Calculated refractive indices of crystals that contain titanium

The refractive indices shown here for 7 crystals that contain titanium are calculated values. VASP 6.6.1 was used, with PBEsol+U as the method. All structures had been relaxed beforehand, with r2SCAN. The mean atomic mass is derived from the formula of each crystal rather than calculated.

```
crystal            structure  long-wavelength refractive index  mean atomic mass (u)
BaTiO3                  Amm2                             2.333                  46.6
Ba2TiSnO6              Fm-3m                             2.261                  53.7
Ba2HfTiO6              Fm-3m                             2.314                  59.7
BaTiO3                  P4mm                             2.387                  46.6
TiZnN2                  P3m1                             3.442                  35.3
Zr2TiZn3N6              P31m                             3.062                  42.5
SrTiO3      cubic perovskite                             2.373                  36.7
```

Among the listed crystals, the refractive index is highest for TiZnN2, at 3.442, and lowest for Ba2TiSnO6, at 2.261. When the crystals are compared by mean atomic mass, those with the higher values are mostly found to have a lower refractive index. Ba2HfTiO6 and Ba2TiSnO6 go against this. Although the mean atomic mass of Ba2HfTiO6 (59.7 u) is higher than that of Ba2TiSnO6 (53.7 u), a higher refractive index is obtained for Ba2HfTiO6: 2.314 against 2.261. A mean refractive index of 2.324 is found for the 4 crystals that contain barium, compared with 2.959 for the rest.